### Table of densities of states near the Fermi level for crystals that contain tungsten

Calculated values (PBE, the unnamed code) of the densities of states near the Fermi level for 7 crystals that contain tungsten follow. Before these calculations, each structure was relaxed with PBEsol. No calculation lies behind the mean atomic mass. The formula fixes it.

```
crystal  structure  mean atomic mass (u)  DOS within 0.2 eV of the Fermi level (states/eV per atom)
CoW7          Cmmm                 168.2                                                       0.68
Co2CuW        P3m1                  91.3                                                       1.08
YbHfWO6       P4mm                  70.2                                                       0.63
TaV2WC4       C2/m                  64.3                                                       0.44
YbWSnO6       P4mm                  63.5                                                       0.65
YbZrWO6       P4mm                  60.5                                                       0.62
YbTiWO6       P4mm                  55.6                                                       0.62
```

The highest density of states near the Fermi level in the table belongs to Co2CuW (1.08 states/eV per atom), the lowest to TaV2WC4 (0.44 states/eV per atom). Density of states near the Fermi level and mean atomic mass tend to rise together in this table. YbZrWO6 goes against this: its density of states near the Fermi level is higher than that of TaV2WC4 (0.62 states/eV per atom against 0.44 states/eV per atom), yet its mean atomic mass is lower (60.5 u against 64.3 u). Whether each of these crystals can be made is not shown by such calculations. Some of them exist only on paper.